The table below lists the maximum atomic spin moment and gap between filled and empty levels of 10 antimony-doped crystals, all calculated with r2SCAN in VASP 6.6.1. The crystal structures had been relaxed beforehand with another method, PBE.

| crystal | crystal structure | defect | max. spin moment of an atom (μB) | gap between filled and empty levels (eV) |
|---|---|---|---|---|
| CaLi3MnN3 | R-3 | Sb-doped, cell of 32 atoms | 2.88 | 0.000 |
| MnSe | R-3m | Sb-doped, cell of 28 atoms | 4.36 | 0.000 |
| GdPtBi | half-Heusler | Sb-doped, cell of 24 atoms | 6.82 | 0.000 |
| KAgGeF6 | F-43m | Sb-doped, cell of 36 atoms | 0.26 | 0.270 |
| HfGeO4 | I4_1/a | Sb-doped, cell of 24 atoms | 0.26 | 0.323 |
| ZrHfO4 | P-4m2 | Sb-doped, cell of 24 atoms | 0.26 | 0.487 |
| Si2GeN4 | P1 | Sb-doped, cell of 28 atoms | 0.24 | 0.704 |
| Si2N2O | Cmc2_1 | Sb-doped, cell of 30 atoms | 0.22 | 0.942 |
| S | P3_221 | Sb-doped, cell of 27 atoms | 0.34 | 1.176 |
| SiO2 | C2 | Sb-doped, cell of 24 atoms | 0.24 | 1.245 |

As a broad tendency, the crystals with the larger maximum atomic spin moment are those with the smaller gap between filled and empty levels, but the tendency admits exceptions. Sb-doped S is an exception: its maximum atomic spin moment is larger than that of Sb-doped KAgGeF6 (0.34 μB against 0.26 μB), yet its gap between filled and empty levels is larger, 1.176 eV against 0.270 eV. The largest maximum atomic spin moment in the table belongs to Sb-doped GdPtBi (6.82 μB), the smallest to Sb-doped Si2N2O (0.22 μB).